## Maximum atomic spin moments of crystals of four elements

The following table gathers 9 crystals of four elements, together with their maximum atomic spin moments as calculated at the LDA+U level in GPAW 26.7.0. Before these calculations, all structures were relaxed with a different method, r2SCAN. The mean atomic mass in the table is not a result of the calculations, since it follows directly from the chemical formula.

```
crystal	max. spin moment of an atom (μB)	mean atomic mass (u)
Ba3Ta2NiO9 (P-3m1)	1.79	65
AlRuBi2O6 (R-3)	0.70	64
Hf2FeNiO6 (R3)	3.60	57
In2CuGeO6 (P-6m2)	0.75	46
Li3Fe3PtO8 (R-3m)	4.16	34
ZnFe4NiO8 (R3m)	4.19	34
Ti2FeNiO6 (R3)	3.61	31
Mn2SeSO8 (Amm2)	4.53	29
MnH4Br2O2 (C2/m)	4.49	28
```

Crystals with a larger maximum atomic spin moment tend to have a lower mean atomic mass. Contrary to this tendency, ZnFe4NiO8 has a larger maximum atomic spin moment than Ti2FeNiO6 (4.19 μB against 3.61 μB), while its mean atomic mass is higher (34 u against 31 u).